For 11 crystals that contain cadmium the table gives density of states near the Fermi level and formation energy. The numbers were calculated with PBE, run in VASP.

```
crystal     structure  DOS within 0.2 eV of the Fermi level (states/eV per atom)  formation energy (eV/atom)
Cd3Pb3B2C2      P-6m2                                                       0.43                       1.158
TlCd3            R-3m                                                       0.35                       0.042
InCd3            R-3m                                                       0.38                       0.019
Cd2CuAg        P4/mmm                                                       0.28                       0.003
Cd3HgPd3Sn         Pm                                                       0.33                      -0.248
YCd2Ge2         P-3m1                                                       0.36                      -0.309
CaLi4CdGe2       R-3m                                                       0.24                      -0.324
Cd2TeSe         P-6m2                                                       0.15                      -0.331
InCd2O           Cmcm                                                       0.29                      -0.374
SrCdP           P-6m2                                                       0.60                      -0.544
Zr4AlCdC2       P-6m2                                                       0.59                      -0.649
```

Plot formation energy against density of states near the Fermi level for this set and you get a scatter without an obvious trend.